## Crystals that contain bismuth, calculated maximum zone-centre phonon frequency without LO shift, Drude plasma energy and shear modulus

The maximum zone-centre phonon frequency without LO shift, Drude plasma energy and shear modulus below were calculated for 6 crystals that contain bismuth with PBEsol, using VASP.

\begin{tabular}{lrrrr}
\hline
crystal & structure & max. phonon at Γ, no LO shift (cm⁻¹) & Drude plasma energy (eV) & shear modulus (GPa) \\
\hline
Cu2SnBi & P-6m2 & 210.3 & 7.6 & 34.2 \\
NaBi & P4/mmm & 161.6 & 7.3 & 17.1 \\
Au2SnBi & P-6m2 & 155.8 & 7.2 & 21.0 \\
RhBi & NiAs type & 203.8 & 6.3 & 48.0 \\
LuBi & rock salt & 119.3 & 2.8 & 35.0 \\
LaBi & rock salt & 109.5 & 1.7 & 28.4 \\
\hline
\end{tabular}

The Drude plasma energy is highest for Cu2SnBi, at 7.6 eV, and lowest for LaBi, at 1.7 eV. Crystals with a higher maximum zone-centre phonon frequency without LO shift mostly have a higher Drude plasma energy as well. RhBi and NaBi break the pattern. The maximum zone-centre phonon frequency without LO shift of RhBi is higher (203.8 cm⁻¹ against 161.6 cm⁻¹), but its Drude plasma energy is lower (6.3 eV against 7.3 eV).